### Films that contain tantalum: mean nearest-neighbour distance and work function

The table below gives the mean nearest-neighbour distance and work function of 18 films that contain tantalum, calculated with PBE in GPAW.

\begin{tabular}{lrrrr}
\hline
crystal & crystal structure & film & mean nearest-neighbour distance (Å) & work function (eV) \\
\hline
TaVC2(110) & P4/mmm & 8.7 Å & 2.080 & 3.80 \\
Ti2TaC3(010) & Immm & 6.6 Å & 2.139 & 3.82 \\
TiTaNbC3(110) & I4mm & 4.4 Å & 2.146 & 3.42 \\
ZrTaB2(10-10) & R-3m & 3.9 Å & 2.181 & 3.84 \\
TaVP2(100) & Imm2 & 6.5 Å & 2.371 & 4.77 \\
TaNbP4(010) & Cm & 9.9 Å & 2.419 & 4.48 \\
TaNbP2(010) & Imm2 & 5.0 Å & 2.460 & 4.60 \\
TiTaSiGe(010) & Cm & 7.1 Å & 2.521 & 4.24 \\
Ta2NbCo9(0001) & P-3m1 & 12.6 Å & 2.521 & 4.90 \\
TaIrSi(010) & Pnma & 3.8 Å & 2.528 & 4.69 \\
TaWSi4(100) & C2/m & 4.0 Å & 2.548 & 4.44 \\
TaCu(11-20) & WC type & 5.6 Å & 2.593 & 3.74 \\
TaSi2(0001) & P6\_222 & 6.6 Å & 2.610 & 4.20 \\
Ta2Al3Pd3(100) & – & 8 Å, Pd at the surface & 2.653 & 4.52 \\
TiTaRe2(110) & Heusler & 6.7 Å & 2.690 & 4.74 \\
Ta3W5Mo2(010) & – & 12 Å, Mo at the surface & 2.723 & 4.54 \\
Ta2Ga3(100) & P4/m & 9.6 Å & 2.724 & 4.18 \\
Sc2Hf3Ta3(0001) & – & 10 Å, Ta at the surface & 2.886 & 3.79 \\
\hline
\end{tabular}

The largest mean nearest-neighbour distance in the table belongs to Sc2Hf3Ta3(0001), at 2.886 Å, and the smallest to TaVC2(110), at 2.080 Å. Knowing the mean nearest-neighbour distance of a crystal here tells you little about its work function.